The values in this table are band gaps for 6 crystals of space group F-43m that contain oxygen, calculated in Quantum ESPRESSO 7.5 at the LDA level. Before these calculations, the structures had been relaxed with a different method, PBEsol. Keep in mind that the average atomic mass is simply worked out from the formula and involves no calculation of the crystal.

| crystal | mean atomic mass (u) | band gap (eV) |
|---|---|---|
| BaSrZrSnO6 | 53.1 | 4.3 |
| KSrHfBiO6 | 61.0 | 1.5 |
| ZnIn4CdO8 | 54.6 | 1.0 |
| BaSrZrNbO6 | 50.5 | 0.0 |
| AlFe4GeO8 | 32.2 | 0.0 |
| MnIn4FeO8 | 49.9 | 0.0 |

The 3 crystals that contain strontium have a mean band gap of 1.9 eV, while the rest average 0.3 eV. If you compare mean atomic masses and band gaps, the crystals with the higher mean atomic masses mostly also have the larger band gaps. The trend does not hold everywhere. KSrHfBiO6 has a higher mean atomic mass than BaSrZrSnO6 (61.0 u vs. 53.1 u), and still its band gap (1.5 eV) is smaller than that of BaSrZrSnO6 (4.3 eV).